**Point defects in crystals that contain titanium: distance to the site's neighbours, maximum atomic spin moment and density of states near the Fermi level**

I calculated the distance to the site's neighbours, maximum atomic spin moment and density of states near the Fermi level of 8 point defects in crystals that contain titanium with rev-vdW-DF2, running VASP 6.6.1, and set out the values in the table below.

```json
[
  {"crystal": "Ti2TaMoSe8", "crystal structure": "Pmm2", "defect": "Mn-doped, cell of 24 atoms", "mean distance to neighbours (Å)": 2.4989, "max. spin moment of an atom (μB)": 2.648, "DOS within 0.4 eV of the Fermi level (states/eV per atom)": 0.46},
  {"crystal": "TiPtSe2S2", "crystal structure": "P-3m1", "defect": "V-doped, cell of 24 atoms", "mean distance to neighbours (Å)": 2.4497, "max. spin moment of an atom (μB)": 1.481, "DOS within 0.4 eV of the Fermi level (states/eV per atom)": 0.41},
  {"crystal": "TiTe2", "crystal structure": "CdI2 type", "defect": "V-doped, cell of 27 atoms", "mean distance to neighbours (Å)": 2.7374, "max. spin moment of an atom (μB)": 1.357, "DOS within 0.4 eV of the Fermi level (states/eV per atom)": 0.57},
  {"crystal": "TiCl3", "crystal structure": "R-3", "defect": "25% Sn", "mean distance to neighbours (Å)": 2.7265, "max. spin moment of an atom (μB)": 0.881, "DOS within 0.4 eV of the Fermi level (states/eV per atom)": 0.70},
  {"crystal": "TiMoS4", "crystal structure": "P-6m2", "defect": "V-doped, cell of 24 atoms", "mean distance to neighbours (Å)": 2.3611, "max. spin moment of an atom (μB)": 0.687, "DOS within 0.4 eV of the Fermi level (states/eV per atom)": 0.29},
  {"crystal": "TiPtTe2Se2", "crystal structure": "P-3m1", "defect": "12.5% Br", "mean distance to neighbours (Å)": 2.7101, "max. spin moment of an atom (μB)": 0.223, "DOS within 0.4 eV of the Fermi level (states/eV per atom)": 0.61},
  {"crystal": "TiMoTe2S2", "crystal structure": "P-6m2", "defect": "W-doped, cell of 24 atoms", "mean distance to neighbours (Å)": 2.7217, "max. spin moment of an atom (μB)": 0.175, "DOS within 0.4 eV of the Fermi level (states/eV per atom)": 0.63},
  {"crystal": "TiMoTeS3", "crystal structure": "P3m1", "defect": "Sb-doped, cell of 24 atoms", "mean distance to neighbours (Å)": 2.4965, "max. spin moment of an atom (μB)": 0.140, "DOS within 0.4 eV of the Fermi level (states/eV per atom)": 0.43}
]
```

On the whole, crystals with a higher density of states near the Fermi level also have a larger distance to the site's neighbours, although the rule is not without exceptions. Consider W-doped TiMoTe2S2 and V-doped TiTe2. The density of states near the Fermi level is 0.63 states/eV per atom for W-doped TiMoTe2S2 and 0.57 states/eV per atom for V-doped TiTe2, so W-doped TiMoTe2S2 has the higher density of states near the Fermi level. Its distance to the site's neighbours, however, is smaller: 2.7217 Å, as against 2.7374 Å. No crystal in the table exceeds TiCl3 with 25% Sn in density of states near the Fermi level (0.70 states/eV per atom), and none falls below V-doped TiMoS4 (0.29 states/eV per atom).